# The formation energy and density of crystals of space group Pmna

Calculated values of the formation energy and density are given below for 7 crystals of space group Pmna. They were obtained with PET-OMAD-S, using UPET. The mean atomic mass given in the table is not a result of the calculations but follows directly from the formula.

```
crystal	formation energy (eV/atom)	density (g/cm³)	mean atomic mass (u)
ZrTiTa2W2	0.17	13.68	144.78
HgTe5	0.10	7.49	139.77
SnSb	0.04	7.25	120.23
ZnTe5	0.10	7.05	117.23
CdTe5	0.07	6.78	125.07
ScTaPb2S6	-0.96	6.24	83.27
SiGe	0.01	3.93	50.36
```

Among the crystals listed, ZrTiTa2W2 has the highest formation energy, at 0.17 eV/atom, whereas the lowest formation energy, -0.96 eV/atom, belongs to ScTaPb2S6. A tendency is seen for the density to increase with the formation energy: crystals with a higher formation energy mostly show a higher density.

An exception is provided by ZnTe5 and SnSb. The formation energy is higher for ZnTe5, at 0.10 eV/atom compared with 0.04 eV/atom, yet the density of ZnTe5 is lower, at 7.05 g/cm³ compared with 7.25 g/cm³. When one element is exchanged for its heavier homologue down the group, as in ZnTe5 0.10 eV/atom, CdTe5 0.07 eV/atom, HgTe5 0.10 eV/atom, the formation energy does not change in a single direction.